Calculated c-axis phonon-limited resistivity at 300 K, electron–phonon coupling constant and elastic constant C12 for crystals of three elements

Each row gives c-axis phonon-limited resistivity at 300 K, electron–phonon coupling constant and elastic constant C12 for one of 7 crystals of three elements. The numbers were calculated with r2SCAN, using the unnamed plane-wave code.

| crystal | c-axis phonon-limited resistivity at 300 K (μΩ cm) | electron–phonon coupling λ | C12 (GPa) |
|---|---|---|---|
| VMoC (P3m1) | 10.41 | 0.3 | 120.4 |
| ZrMoN2 (P-6m2) | 105.29 | 0.5 | 184.1 |
| HfNbGe2 (P4/mmm) | 45.70 | 0.9 | 146.0 |
| Mo2AsP (P-6m2) | 10.60 | 0.3 | 116.3 |
| Ti3AlC2 (P6_3/mmc) | 64.53 | 0.2 | 80.1 |
| VWC2 (P-6m2) | 160.81 | 1.1 | 212.8 |
| HfTiC2 (P4/mmm) | 17.49 | 0.2 | 130.3 |

VWC2 has the highest elastic constant C12 here (212.8 GPa). Ti3AlC2 has the lowest (80.1 GPa). In this table, elastic constant C12 and electron–phonon coupling constant tend to rise together. HfTiC2 and Mo2AsP go against this tendency. HfTiC2 has the higher elastic constant C12 (130.3 GPa against 116.3 GPa), but its electron–phonon coupling constant is smaller (0.2 against 0.3).